Computed net spin moment per atom and degree of spin polarisation near the Fermi level for crystals that contain cobalt

We used CP2K with PBE to calculate the net spin moment per atom and degree of spin polarisation near the Fermi level of 7 crystals that contain cobalt. The table shows the values. The crystal structures had been relaxed beforehand with PBEsol. Mean atomic masses are taken from the formulas, not from the calculations.

| crystal | net moment per atom (μB) | degree of spin polarisation (%) | mean atomic mass (u) |
|---|---|---|---|
| MnCoSb4 (P2/m) | 0.333 | 39.40 | 100.15 |
| Al5Co2Pt3 (Cmmm) | 0.164 | 8.05 | 83.80 |
| Fe2Co2NiPt (Amm2) | 1.632 | 58.06 | 80.55 |
| Co3Pd3Si2Ge (P-6) | 0.279 | 57.38 | 69.43 |
| TiNbCo4 (F-43m) | 0.251 | 14.44 | 62.75 |
| Cs2NaCoF6 (Fm-3m) | 0.400 | 100.00 | 46.17 |
| ZrCoH3 (Cmcm) | 0.142 | 4.73 | 30.64 |

The degree of spin polarisation near the Fermi level ranges from 4.73 % for ZrCoH3 to 100.00 % for Cs2NaCoF6. Crystals with a higher degree of spin polarisation near the Fermi level mostly have a larger net spin moment per atom as well. Compare Co3Pd3Si2Ge and MnCoSb4. The degree of spin polarisation near the Fermi level is 57.38 % for Co3Pd3Si2Ge and 39.40 % for MnCoSb4. The net spin moment per atom of Co3Pd3Si2Ge, 0.279 μB, is nevertheless smaller than that of MnCoSb4, 0.333 μB. With almost equal degrees of spin polarisation near the Fermi level (58.06 % and 57.38 %), Fe2Co2NiPt and Co3Pd3Si2Ge still differ in net spin moment per atom: 1.632 μB against 0.279 μB. Calculations of this kind do not establish that all these crystals can be made. Some of them exist only on paper.